A table of surface energy and mean nearest-neighbour distance for films with (001) faces

Using SevenNet with SevenNet-l3i5, the surface energy and mean nearest-neighbour distance were calculated for 13 films with (001) faces. The table below shows what came out.

```
crystal,crystal structure,film,surface energy (J/m²),mean nearest-neighbour distance (Å)
LiGaO2(001),P4_12_12,8.0 Å,1.284,1.849
Sr2CuO4(001),I4/mmm,12.2 Å,0.452,2.121
VC(001),rock salt,8.3 Å,1.697,1.977
ZrHfO4(001),P2_1,5.2 Å,1.813,1.997
NbC(001),rock salt,8.9 Å,1.548,2.169
LiInO2(001),I4_1/amd,4.6 Å,0.734,2.189
Pt(001),fcc,9.9 Å,1.561,2.793
Hf2Cu(001),I4/mmm,11.2 Å,1.656,2.784
FeTe2(001),Pnnm,9.7 Å,0.627,2.464
Fe4Co(001),I4/mmm,14.3 Å,2.630,2.398
ZnWO4(001),P2/c,10.0 Å,0.912,1.877
HfC(001),rock salt,9.2 Å,1.910,2.252
Ti2N(001),I4_1/amd,4.4 Å,1.385,2.037
```

- If we compare the mean nearest-neighbour distance with the surface energy, no clear pattern appears. Knowing one of them here does not tell us much about the other.
- Taking the mean surface energy over the 5 crystals that contain oxygen gives 1.039 J/m². For the remaining crystals, the mean is 1.627 J/m².
- The surface energy spans a range from 0.452 J/m² for Sr2CuO4(001) up to 2.630 J/m² for Fe4Co(001). These are the lowest and highest values in the table.